The table below lists the minimum direct gaps of 10 crystals that contain lanthanum, which I calculated with HSE06 in the unnamed code. The crystal structures were relaxed beforehand with PBE. Mean atomic mass is fixed by the formula, so it is not a result of these calculations.

```
crystal	structure	mean atomic mass (u)	minimum direct gap (eV)
LaScAl2O6	R32	33.38	5.58
LiLaTiO4	P4/nmm	36.82	4.03
LaAl2BiO6	R32	49.78	3.84
LaGaO3	I4/mcm	51.33	5.10
LaHO	Fddd	51.97	3.37
La4ZnPdO8	C2/m	61.10	2.99
LaClO	P4/nmm	63.45	5.73
LaAgSO	I-4m2	73.71	2.62
LaTaP2Cl2	R-3m	75.45	0.32
LaScTa2Se8	Cm	98.13	1.24
```

I find the largest minimum direct gap for LaClO, 5.73 eV, and the smallest minimum direct gap for LaTaP2Cl2, 0.32 eV. Crystals with a larger minimum direct gap tend to have a lower mean atomic mass, though not in every case. One exception is LaClO: its minimum direct gap is larger than that of LaAl2BiO6 (5.73 eV against 3.84 eV), yet its mean atomic mass is higher (63.45 u against 49.78 u).